# Bulk modulus, Poisson's ratio, Young's modulus and mean nearest-neighbour distance across crystals of two elements

Each row holds one of 10 crystals of two elements, with its bulk modulus, Poisson's ratio, Young's modulus and mean nearest-neighbour distance as calculated by PBEsol in VASP 6.6.1.

| crystal | bulk modulus (GPa) | Poisson's ratio | Young's modulus (GPa) | mean nearest-neighbour distance (Å) |
|---|---|---|---|---|
| Ir3Si (Cu3Au type) | 332.7 | 0.304 | 391.62 | 2.683 |
| NiS (zinc blende) | 125.0 | 0.428 | 54.00 | 2.151 |
| RuSb2 (Pnnm) | 131.7 | 0.239 | 206.45 | 2.615 |
| RuS2 (Pa-3) | 197.3 | 0.226 | 324.69 | 2.242 |
| NaLi3 (Fm-3m) | 12.0 | 0.357 | 10.27 | 3.156 |
| CuRu3 (Pmm2) | 295.6 | 0.322 | 315.80 | 2.574 |
| Pd3Ru (Cu3Au type) | 237.8 | 0.317 | 260.87 | 2.718 |
| Na2Li (Cmcm) | 9.2 | 0.376 | 6.86 | 3.354 |
| Si7C (P-43m) | 110.0 | 0.237 | 173.24 | 2.122 |
| LiMg (WC type) | 25.6 | 0.339 | 24.66 | 3.093 |

Na2Li shows the lowest bulk modulus (9.2 GPa), while Ir3Si shows the highest (332.7 GPa). As a rule, though not without exceptions, the Young's modulus is higher where the bulk modulus is higher. NiS breaks the pattern relative to Si7C. Its bulk modulus is higher (125.0 GPa against 110.0 GPa), while its Young's modulus is lower (54.00 GPa against 173.24 GPa).